The outward shift of the neighbours, defect formation energy, maximum atomic spin moment and maximum shift of a host atom of point defects in crystals that contain nickel

The table below lists the outward shift of the neighbours, defect formation energy, maximum atomic spin moment and maximum shift of a host atom of 10 point defects in crystals that contain nickel. I calculated all values with r2SCAN in VASP 6.6.1.

```
crystal    crystal structure                                       defect  mean outward shift of neighbours (Å)  defect formation energy (eV)  max. spin moment of an atom (μB)  max. shift of a host atom (Å)
Ga2NiS4                    –          Ga vacancy, sheet, cell of 27 atoms                                -0.218                         4.093                               1.2                           0.34
Fe3Ni             Cu3Au type                 Fe vacancy, cell of 31 atoms                                -0.067                         1.458                               2.9                           0.13
CoNi                    R-3m                 Co vacancy, cell of 31 atoms                                -0.031                         1.658                               2.0                           0.04
CoNi3                   Cmmm          Ni-on-Co antisite, cell of 32 atoms                                 0.003                        -0.009                               1.9                           0.01
Zn2Ni3O8              P6_3mc   Zn vacancy (4-fold site), cell of 25 atoms                                 0.020                         5.524                               0.4                           0.03
YNiSb           half-Heusler          Ni-on-Sb antisite, cell of 24 atoms                                 0.036                         4.039                               0.8                           0.06
Ni20Sn3B6              Fm-3m  Ni vacancy (14-fold site), cell of 28 atoms                                 0.042                         1.035                               0.0                           0.12
RbNiCl3             P6_3/mmc                 Cl vacancy, cell of 29 atoms                                 0.056                         2.587                               1.6                           0.15
CoNi3Si8              I4/mmm          Co-on-Si antisite, cell of 24 atoms                                 0.090                         0.775                               1.8                           0.11
MnNiSb          half-Heusler          Sb-on-Ni antisite, cell of 24 atoms                                 0.264                         3.712                               4.0                           0.32
```

Knowing the outward shift of the neighbours of a crystal in this table does not help much in guessing its defect formation energy. The outward shifts of the neighbours range from -0.218 Å for the Ga vacancy in Ga2NiS4 up to 0.264 Å for the Sb-on-Ni antisite in MnNiSb. All defects here are neutral, and I give their energies for atoms exchanged with the pure elements.